## Volume per atom, bulk modulus and formation energy of crystals of space group P1

The table lists 18 crystals of space group P1. For each one it gives the volume per atom, bulk modulus and formation energy. All values were calculated with MACE-MPA-0 in MACE.

| crystal | volume per atom (Å³) | bulk modulus (GPa) | formation energy (eV/atom) |
|---|---|---|---|
| Al5Sb2AsP2 | 24.35 | 72.8 | -0.3823 |
| HfV3Se8 | 20.59 | 50.9 | -0.6411 |
| TiGe3As4O2 | 23.46 | 22.7 | -0.6005 |
| Ni2PtRuSi2Ge2 | 14.24 | 152.6 | -0.4590 |
| Ti3GeN4O2 | 16.25 | 58.6 | -1.5569 |
| Ta3Al2SiC5 | 11.39 | 168.9 | -0.0463 |
| Na3AgGe2S6 | 25.02 | 30.4 | -0.6826 |
| K3Ba2NaSn2O8 | 17.89 | 44.9 | -1.8841 |
| TaNb3P4 | 15.53 | 207.3 | -0.9485 |
| ScGa11Ge6O30 | 11.57 | 143.1 | -1.9901 |
| Zn4SiGe2SnN8 | 12.04 | 163.2 | -0.3251 |
| AlGa2In2As5 | 25.93 | 59.1 | -0.3219 |
| Ni2PdSn4 | 19.31 | 94.8 | -0.3055 |
| BPS3O | 17.55 | 40.6 | -0.6941 |
| HfSi2SnO8 | 19.33 | 33.2 | -2.6747 |
| Mg3Zn2CdO6 | 12.91 | 107.8 | -2.0880 |
| Zn3Be3Te4Se2 | 24.17 | 58.6 | -0.4935 |
| YScAl2N4 | 11.37 | 115.7 | -1.3708 |

The bulk modulus spans from 22.7 GPa for TiGe3As4O2 to 207.3 GPa for TaNb3P4. Compare the bulk modulus and volume per atom columns. Mostly, where the bulk modulus is higher, the volume per atom is smaller. Compare Al5Sb2AsP2 (bulk modulus 72.8 GPa, volume per atom 24.35 Å³) with BPS3O (bulk modulus 40.6 GPa, volume per atom 17.55 Å³). Al5Sb2AsP2 has the higher bulk modulus, yet the larger volume per atom. Compare AlGa2In2As5 with HfSi2SnO8 as well. The bulk modulus is 59.1 GPa for AlGa2In2As5 and 33.2 GPa for HfSi2SnO8. So AlGa2In2As5 has the higher bulk modulus. But the volume per atom of AlGa2In2As5 (25.93 Å³) is larger than that of HfSi2SnO8 (19.33 Å³). This is a further exception. Compare Ti3GeN4O2 and AlGa2In2As5. The bulk modulus is nearly equal (58.6 GPa and 59.1 GPa). The volume per atom, however, is 16.25 Å³ and 25.93 Å³.